This table gives calculated values of the minimum direct gap, ionisation energy, surface energy and electron affinity for 10 films that contain silver. All calculations were carried out with PBEsol in VASP.

| crystal | crystal structure | film | minimum direct gap (eV) | ionisation energy (eV) | surface energy (J/m²) | electron affinity (eV) |
|---|---|---|---|---|---|---|
| TaAgO3(11-20) | R-3c | 5.5 Å | 2.5 | 5.64 | 0.76 | 3.4 |
| Na3Ag2Cl5(010) | Immm | 5.5 Å | 2.3 | 5.31 | 0.16 | 3.1 |
| GaAgAsBr(010) | Cc | 4.2 Å | 2.1 | 5.69 | 0.18 | 3.5 |
| Hf2AgN3(11-20) | R-3m | 6.5 Å | 1.7 | 4.45 | 1.78 | 2.8 |
| NaAgO(110) | I4/mmm | 13.2 Å | 1.5 | 3.99 | 0.33 | 2.5 |
| AgBi2S3Br(010) | P2_1/m | 10.0 Å | 1.2 | 5.28 | 0.44 | 4.2 |
| BaAg2S2(11-20) | P-3m1 | 6.5 Å | 1.1 | 3.94 | 0.48 | 2.8 |
| ZrInAgTe3(010) | P2_1/m | 4.1 Å | 1.0 | 5.37 | 0.33 | 4.4 |
| CuAgSnSe3(010) | Cm | 4.1 Å | 0.6 | 5.13 | 0.32 | 4.5 |
| Ag2SeO4(001) | Fddd | 15.7 Å | 0.4 | 6.20 | 0.35 | 5.8 |

On the whole, the ionisation energy is higher where the electron affinity is larger. Compare CuAgSnSe3(010) with TaAgO3(11-20): CuAgSnSe3(010) has the larger electron affinity (4.5 eV against 3.4 eV) but the lower ionisation energy (5.13 eV against 5.64 eV). ZrInAgTe3(010) likewise does not follow the trend when set against GaAgAsBr(010). Its electron affinity is larger (4.4 eV versus 3.5 eV), whereas its ionisation energy is lower (5.37 eV versus 5.69 eV). The highest ionisation energy here is that of Ag2SeO4(001), 6.20 eV, and the lowest is found for BaAg2S2(11-20), 3.94 eV.